Crystals of space group P-62m: mean nearest-neighbour distance, density and formation energy

Scope: 12 crystals of space group P-62m. Quantities: mean nearest-neighbour distance, density and formation energy. All were calculated with MACE-MPA-0 in MACE 0.3.16.

| crystal | mean nearest-neighbour distance (Å) | density (g/cm³) | formation energy (eV/atom) |
|---|---|---|---|
| InAg5 | 2.9725 | 9.69 | −0.04 |
| AlNi6Sn2 | 2.4586 | 8.44 | −0.19 |
| Zr6Ga2Co | 2.7650 | 6.96 | −0.43 |
| ZrRuP | 2.5504 | 8.04 | −1.12 |
| Ni2P | 2.2494 | 7.40 | −0.49 |
| ThGaIr | 2.8093 | 13.24 | −0.93 |
| TaPdSi | 2.4977 | 11.68 | −0.57 |
| HfRuP | 2.5277 | 11.47 | −1.09 |
| MnNiP | 2.2615 | 7.05 | −0.58 |
| TiRuP | 2.4498 | 7.24 | −1.03 |
| LaZnNi | 2.7658 | 7.27 | −0.39 |
| La10Si3Ge3 | 3.1045 | 5.98 | −0.64 |

The density ranges from 5.98 g/cm³ for La10Si3Ge3 to 13.24 g/cm³ for ThGaIr. There is no clear trend between the density and the formation energy here.